### Crystals of three elements and their calculated minimum direct gap and effective hole mass

The following table gives minimum direct gap and effective hole mass for 8 crystals of three elements. The values were obtained from LDA calculations performed with FLEUR. The mean atomic mass requires no calculation beyond the formula and is given for reference.

\begin{tabular}{lrrrr}
\hline
crystal & structure & mean atomic mass (u) & minimum direct gap (eV) & hole mass (mₑ) \\
\hline
ScAlO3 & cubic perovskite & 24 & 2.27 & 0.627 \\
BaCaH4 & P-6m2 & 30 & 2.05 & 0.272 \\
Si3SnC4 & P-43m & 31 & 1.82 & 0.610 \\
LaScO3 & P3m1 & 46 & 3.82 & 2.066 \\
CeSO & half-Heusler & 63 & 1.29 & 1.155 \\
LaLuO3 & P3m1 & 72 & 4.27 & 1.163 \\
CeSeO & half-Heusler & 78 & 1.10 & 1.159 \\
CeTeO & half-Heusler & 95 & 0.84 & 1.187 \\
\hline
\end{tabular}

Among the crystals listed, LaScO3 has the largest effective hole mass (2.066 mₑ) and BaCaH4 the smallest (0.272 mₑ). A larger effective hole mass is, for the most part, accompanied by a higher mean atomic mass. The tendency does not hold for LaScO3 and CeSeO. Although LaScO3 has a larger effective hole mass (2.066 mₑ, against 1.159 mₑ for CeSeO), its mean atomic mass of 46 u is lower than the 78 u of CeSeO.